**The maximum shift of a host atom and defect formation energy of magnesium vacancies in crystals that contain oxygen**

For 9 magnesium vacancies in crystals that contain oxygen, the table gives the maximum shift of a host atom and defect formation energy as calculated with PBEsol in Quantum ESPRESSO 7.5.

| crystal | crystal structure | defect | max. shift of a host atom (Å) | defect formation energy (eV) |
|---|---|---|---|---|
| MgZnO2 | P3m1 | Mg vacancy (site 1 of 3), cell of 35 atoms | 0.31 | 8.6 |
| MgGa2O4 | spinel | Mg vacancy, cell of 27 atoms | 0.12 | 8.9 |
| MgTi2O4 | spinel | Mg vacancy, cell of 27 atoms | 0.10 | 1.5 |
| MgZn3O4 | Pm-3m | Mg vacancy, cell of 31 atoms | 0.12 | 7.1 |
| MgZn2O3 | R3 | Mg vacancy (site 1 of 2), cell of 23 atoms | 0.22 | 8.2 |
| MgSb2O6 | P4_2/mnm | Mg vacancy, cell of 35 atoms | 0.07 | 9.9 |
| Mg6SO5 | P2/m | Mg vacancy (site 2 of 4), cell of 23 atoms | 0.47 | 5.8 |
| MgZn4O5 | R-3m | Mg vacancy, cell of 39 atoms | 0.15 | 6.9 |
| Mg3ZnO4 | Pm-3m | Mg vacancy, cell of 31 atoms | 0.13 | 7.6 |

In this table, the maximum shift of a host atom and the defect formation energy show no clear connection. No crystal in the table exceeds the defect formation energy of the Mg vacancy in MgSb2O6 (9.9 eV), and none falls below that of the Mg vacancy in MgTi2O4 (1.5 eV).